Crystals of space group P-6m2 that contain nitrogen: lattice parameter a and Fermi velocity

This table gives calculated lattice parameter a and Fermi velocity for 6 crystals of space group P-6m2 that contain nitrogen. All values come from optB88-vdW calculations that we run in SIESTA.

| crystal | a (Å) | mean Fermi velocity (×10⁵ m/s) |
|---|---|---|
| In2PN | 4.04 | 2.23 |
| ZnSnN2 | 3.51 | 2.64 |
| ZnGeN2 | 3.30 | 3.05 |
| ZnSiN2 | 3.18 | 4.67 |
| ZrNbN2 | 3.08 | 4.12 |
| TaWN2 | 2.92 | 5.23 |

The largest lattice parameter a we find is that of In2PN, 4.04 Å, and the smallest lattice parameter a is that of TaWN2, 2.92 Å. Most crystals follow one pattern here: the higher the Fermi velocity, the smaller the lattice parameter a. The trend breaks for ZnSiN2 and ZrNbN2. Although the Fermi velocity of ZnSiN2 is higher (4.67 ×10⁵ m/s, compared with 4.12 ×10⁵ m/s for ZrNbN2), the lattice parameter a of ZnSiN2 is larger (3.18 Å, compared with 3.08 Å).